Calculated lattice parameter a, bulk modulus and Young's modulus of crystals of space group P-43m

The following table reports the lattice parameter a, bulk modulus and Young's modulus of 7 crystals of space group P-43m. All values were computed at the r2SCAN+rVV10 level with the unnamed plane-wave code. The present calculations give no indication of whether every crystal considered can be synthesised. Some exist only as hypothetical structures.

| crystal | a (Å) | bulk modulus (GPa) | Young's modulus (GPa) |
|---|---|---|---|
| Y4NiPt3Sb4 | 6.5025 | 108.08 | 143.1 |
| TaCu3Se4 | 5.6131 | 41.37 | 64.3 |
| TaCu3Te4 | 5.9008 | 38.18 | 61.6 |
| Y4Ni3PtSb4 | 6.3772 | 103.25 | 150.6 |
| LuSc3Au4Sn4 | 6.4737 | 103.07 | 133.5 |
| TaCu3S4 | 5.4471 | 45.72 | 70.1 |
| Lu3ScAu4Sn4 | 6.5400 | 100.59 | 130.0 |

Crystals with a higher Young's modulus tend to have a higher bulk modulus as well. One departure from the trend involves Y4Ni3PtSb4 and Y4NiPt3Sb4: Y4Ni3PtSb4 has the higher Young's modulus of the two (150.6 GPa versus 143.1 GPa) but the lower bulk modulus (103.25 GPa versus 108.08 GPa).

In the series TaCu3S4 45.72 GPa, TaCu3Se4 41.37 GPa, TaCu3Te4 38.18 GPa, the bulk modulus decreases consistently as one element moves down its group. Averaged over the 3 crystals that contain copper, the bulk modulus is 41.76 GPa, and over the others 103.75 GPa. Among the crystals considered, Y4NiPt3Sb4 has the highest bulk modulus (108.08 GPa) and TaCu3Te4 the lowest (38.18 GPa).